I ran HSE06 calculations in VASP 6.6.1 for 10 sheets that contain bromine, and the table gives the net spin moment per atom and band gap that came out of them. The crystal structures used here had already been relaxed with r2SCAN.

| crystal | net moment per atom (μB) | band gap (eV) |
|---|---|---|
| Zn3NiBr8 | 0.17 | 3.57 |
| TiBr3 | 0.25 | 2.49 |
| NiBr2 | 0.67 | 3.35 |
| Cr2I2Br3Cl | 0.75 | 2.59 |
| Cr2Br3Cl3 | 0.75 | 3.36 |
| Cr2I3Br3 | 0.75 | 2.31 |
| Cr2IBr3Cl2 | 0.75 | 2.97 |
| CoBr2 | 1.00 | 3.50 |
| MnBrO | 1.33 | 0.00 |
| MnBr2 | 1.67 | 4.16 |

Of all the crystals here, MnBr2 has the largest net spin moment per atom (1.67 μB), while Zn3NiBr8 has the smallest (0.17 μB). There is no clear tendency linking the band gaps and the net spin moments per atom of these crystals. The band gap of Zn3NiBr8 (3.57 eV) is close to that of CoBr2 (3.50 eV). Their net spin moments per atom, however, differ clearly, at 0.17 μB and 1.00 μB.